For 12 crystals that contain aluminium, the table gives the isotopically pure lattice thermal conductivity at 300 K and mean nearest-neighbour distance as calculated with PET-OMat-S in UPET 0.3.1. The mean atomic mass is not a calculated result. It follows from the formula.

\begin{tabular}{lrrrr}
\hline
crystal & structure & lattice thermal conductivity at 300 K, single isotopes (W/(m K)) & mean nearest-neighbour distance (Å) & mean atomic mass (u) \\
\hline
Al2In2BiP3 & Amm2 & 8 & 2.50 & 73.2 \\
Al3Ga2InN6 & P3m1 & 87 & 1.94 & 34.9 \\
GaAlN2 & I-42d & 85 & 1.92 & 31.2 \\
Al2BP3 & P3m1 & 29 & 2.18 & 26.3 \\
AlGa2SbAs2 & P3m1 & 17 & 2.52 & 73.0 \\
Al5InAs6 & P3m1 & 23 & 2.50 & 58.3 \\
Al3PN2 & Cmc2\_1 & 58 & 1.99 & 23.3 \\
AlGa2N3 & Imm2 & 110 & 1.92 & 34.7 \\
Al3InP4 & P-4m2 & 29 & 2.41 & 40.0 \\
Al5SbAs3P & R3m & 26 & 2.47 & 51.2 \\
Al2In3Sb5 & R3m & 9 & 2.77 & 100.7 \\
AlP & P4\_2/mnm & 40 & 2.37 & 29.0 \\
\hline
\end{tabular}

The highest isotopically pure lattice thermal conductivity at 300 K belongs to AlGa2N3 (110 W/(m K)), the lowest isotopically pure lattice thermal conductivity at 300 K to Al2In2BiP3 (8 W/(m K)). The isotopically pure lattice thermal conductivity at 300 K tends to fall as the mean nearest-neighbour distance rises. Compare AlGa2SbAs2 with Al2In2BiP3: the mean nearest-neighbour distance is 2.52 Å and 2.50 Å, so AlGa2SbAs2 has the larger mean nearest-neighbour distance. The isotopically pure lattice thermal conductivity at 300 K of AlGa2SbAs2 (17 W/(m K)) is nevertheless higher than that of Al2In2BiP3 (8 W/(m K)). Mean isotopically pure lattice thermal conductivity at 300 K: 85 W/(m K) for the 4 crystals that contain nitrogen, 23 W/(m K) for the rest.